# Calculated elastic constant C11 and Debye temperature for crystals with the half-Heusler structure

This page collects 6 crystals with the half-Heusler structure together with their elastic constant C11 and Debye temperature, which we calculated with optB88-vdW using VASP.

\begin{tabular}{lrr}
\hline
crystal & C11 (GPa) & elastic Debye temperature (K) \\
\hline
TaNiSi & 270 & 355.03 \\
NbNiSi & 256 & 430.76 \\
HfPtSi & 223 & 289.74 \\
TiPtSi & 223 & 354.39 \\
ZrPtSi & 217 & 320.80 \\
LiMgBi & 56 & 230.58 \\
\hline
\end{tabular}

The elastic constant C11 ranges from 56 GPa for LiMgBi up to 270 GPa for TaNiSi. Crystals with a higher elastic constant C11 mostly have a higher Debye temperature as well, although the trend is not strict. One exception to this is TaNiSi, which has a higher elastic constant C11 than NbNiSi (270 GPa against 256 GPa), yet its Debye temperature of 355.03 K is lower than the 430.76 K of NbNiSi. The series TiPtSi 223 GPa, ZrPtSi 217 GPa, HfPtSi 223 GPa replaces one element by the next heavier one in its group, but the elastic constant C11 neither rises nor falls all the way.